For 7 crystals of space group Immm, the Young's modulus, longitudinal speed of sound and density were calculated with MACE-MPA-0 in MACE 0.3.16. The results follow.

| crystal | Young's modulus (GPa) | longitudinal speed of sound (km/s) | density (g/cm³) |
|---|---|---|---|
| HfSi2SnO8 | 323.15 | 7.800 | 6.523 |
| Nb2PtSi2 | 262.10 | 6.328 | 9.558 |
| TiTaSi2 | 173.10 | 5.668 | 7.835 |
| Th2CoN3 | 206.36 | 5.136 | 10.983 |
| Sr3Cd2O5 | 96.34 | 4.753 | 5.660 |
| Ni2Au | 138.01 | 4.162 | 13.056 |
| Hf2TeN2 | 103.63 | 3.967 | 9.007 |

The longitudinal speed of sound ranges from 3.967 km/s for Hf2TeN2 to 7.800 km/s for HfSi2SnO8. A higher Young's modulus generally goes with a higher longitudinal speed of sound. An exception is Th2CoN3. With a higher Young's modulus than TiTaSi2 (206.36 GPa and 173.10 GPa), it has the lower longitudinal speed of sound (5.136 km/s and 5.668 km/s). Crystals that contain silicon, 3 in number, show a mean longitudinal speed of sound of 6.599 km/s, while the others show 4.505 km/s.